Below are 10 crystals of four elements with their band gap, effective electron mass and formation energy, as calculated in VASP 6.6.1 with r2SCAN.

| crystal | structure | band gap (eV) | electron mass (mₑ) | formation energy (eV/atom) |
|---|---|---|---|---|
| InCu2BSe4 | I-4 | 0.973 | 0.11 | -0.3495 |
| HfSi2GeO8 | P-1 | 3.498 | 0.51 | -2.7884 |
| MgBe3Ge4P8 | C2 | 1.272 | 0.56 | -0.3138 |
| MgCd2Se2S | P2_1 | 1.989 | 0.17 | -1.0180 |
| Cd6Te3Se2S | Cm | 0.941 | 0.10 | -0.6458 |
| CsNaBeF4 | P6_3 | 7.131 | 0.58 | -3.2714 |
| Zn2Hg2PbS5 | Imm2 | 1.266 | 0.48 | -0.5341 |
| Sr2CaHf3O9 | P4/mmm | 4.296 | 0.50 | -3.6750 |
| TaPbAsO6 | P312 | 1.974 | 0.62 | -2.0689 |
| MgCd2Hg3S6 | P3m1 | 0.586 | 0.09 | -0.6325 |

On the whole, the formation energy and the band gap move in opposite directions: a higher formation energy tends to come with a smaller band gap. MgBe3Ge4P8 and Cd6Te3Se2S do not follow this. The formation energy of MgBe3Ge4P8 is higher (-0.3138 eV/atom versus -0.6458 eV/atom), but its band gap of 1.272 eV is larger than the 0.941 eV of Cd6Te3Se2S. Of all crystals in the table, MgBe3Ge4P8 has the highest formation energy (-0.3138 eV/atom) and Sr2CaHf3O9 the lowest formation energy (-3.6750 eV/atom).